Here we turn to 9 hydrogen interstitials. Their maximum shift of a host atom and maximum atomic spin moment, as calculated with PBEsol in VASP, are listed in the table that follows.

```
crystal	crystal structure	defect	max. shift of a host atom (Å)	max. spin moment of an atom (μB)
CrF3	R-3c	H interstitial, cell of 33 atoms	0.28	3.01
LiCoPO4	I-4	H interstitial, cell of 36 atoms	0.27	2.49
WO3	ReO3 type	H interstitial, cell of 33 atoms	0.00	0.35
BN	wurtzite	H interstitial, cell of 37 atoms	0.40	0.34
Ba2BrClF2	P4mm	H interstitial, cell of 25 atoms	0.11	0.30
AgCNO	R3m	H interstitial, cell of 33 atoms	0.35	0.29
BaTiO3	P4mm	H interstitial, cell of 41 atoms	0.16	0.29
MgTe	wurtzite	H interstitial, cell of 37 atoms	0.15	0.23
LiC	Immm	H interstitial, −1.2% biaxial strain in the (001) plane, cell of 33 atoms	0.13	0.20
```

Of the crystals in the table, the H interstitial in BN has the largest maximum shift of a host atom, 0.40 Å, and the H interstitial in WO3 the smallest, 0.00 Å. Comparing the maximum atomic spin moment with the maximum shift of a host atom, we find no clear pattern connecting the two for these crystals.